**Band gaps of crystals that contain aluminium**

The values of band gaps in this table are calculated, not measured. They come from PBE+D3 runs in CP2K 2026.2 for 11 crystals that contain aluminium. All calculations start from structures that had been relaxed with r2SCAN. Mean atomic masses are taken from the formulas.

```
crystal            band gap (eV)  mean atomic mass (u)
AlGaInAs3 (Cc)              0.60                  72.7
AlGa2In3As6 (P1)            0.16                  80.0
Al2InSb3 (P3m1)             0.68                  89.0
AlSb (wurtzite)             1.00                  74.4
InAlN2 (Cm)                 1.26                  42.5
AlGa2InSb3As (Cm)           0.00                  90.2
MgZnAl4O8 (Cm)              3.44                  23.3
AlB3P2N2 (Cm)               0.93                  18.7
Al2InSb3 (Imm2)             0.78                  89.0
NaAlSi2O6 (C2/c)            5.57                  20.2
AlGa2InSb4 (Cm)             0.15                  96.0
```

In this table, the mean atomic mass tends to be lower where the band gap is larger. InAlN2 and AlB3P2N2 do not fit the tendency. The band gap is 1.26 eV for InAlN2 and 0.93 eV for AlB3P2N2. The mean atomic mass is 42.5 u for InAlN2 and 18.7 u for AlB3P2N2, so the mean atomic mass of InAlN2 is higher. Likewise, Al2InSb3 (Imm2) has a larger band gap than AlGaInAs3, at 0.78 eV compared with 0.60 eV. Its mean atomic mass of 89.0 u is nevertheless higher than the 72.7 u of AlGaInAs3. The band gap is largest for NaAlSi2O6, with 5.57 eV. It is smallest for AlGa2InSb3As, with 0.00 eV. The 7 crystals that contain indium have a mean band gap of 0.52 eV. The others have a mean of 2.73 eV.

With PBE+D3, calculated band gaps usually fall short of measured ones.